Each row is one of 11 films that contain titanium. The columns give density of states near the Fermi level, mean nearest-neighbour distance and work function. Every value was calculated with LDA, using the unnamed plane-wave code.

```
crystal            crystal structure                     film  DOS within 0.2 eV of the Fermi level (states/eV per atom)  mean nearest-neighbour distance (Å)  work function (eV)
TiW(100)                        Cmmm                    9.4 Å                                                       1.36                                2.620                4.07
Ti2Ag(001)                    I4/mmm                   17.9 Å                                                       1.28                                2.782                4.27
Ti2CoCu(010)                  P2_1/m                    7.5 Å                                                       1.04                                2.327                3.95
Ti4Al(10-10)                       –  13 Å, Al at the surface                                                       1.01                                2.646                4.75
TiGe2(100)                      Fddd                    3.7 Å                                                       0.72                                2.492                4.27
TiMo3C2N2(11-20)               P-3m1                    4.3 Å                                                       0.65                                2.028                4.20
Ti3Nb3Se2O10(010)                  –  10 Å, Se at the surface                                                       0.61                                2.006                4.77
Ti2O3(0001)                     R-3c                    4.6 Å                                                       0.59                                1.849                3.63
Ti6C5N(010)                     C2/m                    4.5 Å                                                       0.52                                2.078                4.34
TiCoNiSi6(100)                  I4mm                    5.4 Å                                                       0.49                                2.306                4.83
Ti5WC6(100)                     C2/m                   19.2 Å                                                       0.26                                2.100                4.38
```

The mean nearest-neighbour distance and the density of states near the Fermi level tend to rise together. Crystals with a larger mean nearest-neighbour distance mostly have a higher density of states near the Fermi level. Not every pair fits. For TiCoNiSi6(100), the mean nearest-neighbour distance is 2.306 Å, larger than the 2.028 Å of TiMo3C2N2(11-20). Its density of states near the Fermi level of 0.49 states/eV per atom is lower than the 0.65 states/eV per atom of TiMo3C2N2(11-20). Compare Ti2CoCu(010) and TiCoNiSi6(100). Their mean nearest-neighbour distances are 2.327 Å and 2.306 Å, nearly equal. Their densities of states near the Fermi level are 1.04 states/eV per atom and 0.49 states/eV per atom, clearly apart. For mean nearest-neighbour distance, Ti2Ag(001) leads with 2.782 Å. Ti2O3(0001) comes last with 1.849 Å.